## Calculated density and volume per atom across crystals of three elements

The values of density and volume per atom in the table come from PET-MAD-S 1.6 calculations in UPET 0.3.1 on 8 crystals of three elements.

| crystal | structure | density (g/cm³) | volume per atom (Å³) |
|---|---|---|---|
| K4CdP2 | R-3m | 2.2 | 36.0 |
| K2SeBr6 | Fm-3m | 3.7 | 32.1 |
| Sr2BrN | R-3m | 4.5 | 24.6 |
| Si3Ge4Pb | P3m1 | 5.1 | 23.9 |
| Sr2SO | P4/mmm | 4.0 | 23.1 |
| Hg3NF3 | Pm-3m | 10.0 | 16.0 |
| TiNbC | R3m | 6.2 | 13.7 |
| Sc3GaN4 | P4/mmm | 5.0 | 10.9 |

Of all entries, Hg3NF3 has the highest density, at 10.0 g/cm³, and K4CdP2 has the lowest, at 2.2 g/cm³. Where the density is higher, the volume per atom is usually smaller. An exception is Hg3NF3, whose density of 10.0 g/cm³ is higher than that of Sc3GaN4 (5.0 g/cm³), while its volume per atom, 16.0 Å³, is larger than that of Sc3GaN4, 10.9 Å³. Hg3NF3 has more volume per atom than Sc3GaN4, yet it is denser. Its atoms weigh 96 u on average, compared with 33 u for Sc3GaN4, and this accounts for the difference. A density of 5.1 g/cm³ for Si3Ge4Pb and 5.0 g/cm³ for Sc3GaN4 puts the two close together, but the volume per atom sets them apart: 23.9 Å³ against 10.9 Å³. Averaged over the 3 crystals that contain nitrogen, the density comes to 6.5 g/cm³, against 4.2 g/cm³ for the rest.